**Band gap, ionisation energy and electron affinity of films that contain zinc**

The table below gives the band gap, ionisation energy and electron affinity of 10 films that contain zinc. All values were obtained from HSE06@PBE calculations carried out in GPAW. Structural relaxation had been performed separately, using r2SCAN, before the properties were calculated.

```
crystal           crystal structure   film  band gap (eV)  ionisation energy (eV)  electron affinity (eV)
SrZn2N2(11-20)                P-3m1  7.1 Å          1.399                     4.2                     2.8
MgZn2Te3(11-20)                P3m1  6.5 Å          2.561                     5.9                     3.3
ZnCdTe2(11-20)                 P3m1  6.6 Å          2.667                     5.9                     3.3
Zn2TeS(11-20)                   R3m  6.1 Å          2.689                     6.1                     3.4
ZnCdSe2(010)                 Pmc2_1  7.2 Å          2.445                     6.2                     3.8
ZnHgS2(11-20)                   R3m  5.9 Å          2.534                     6.6                     4.0
Zn2BeS3(11-20)                 P3m1  5.5 Å          3.560                     7.0                     3.4
Zn2BeSeS2(11-20)               P3m1  3.7 Å          4.300                     7.0                     2.7
MgZnSeS(11-20)                 P3m1  4.0 Å          4.050                     7.0                     3.0
ZnF2(001)                    rutile  6.3 Å          6.280                    10.0                     3.7
```

The band gap and the ionisation energy broadly increase together across the table. ZnCdTe2(11-20) and ZnCdSe2(010) depart from this pattern: with 2.667 eV against 2.445 eV, ZnCdTe2(11-20) has the larger band gap, yet its ionisation energy of 5.9 eV is lower than the 6.2 eV found for ZnCdSe2(010). The largest band gap in the table is that of ZnF2(001) (6.280 eV), and the smallest is that of SrZn2N2(11-20) (1.399 eV).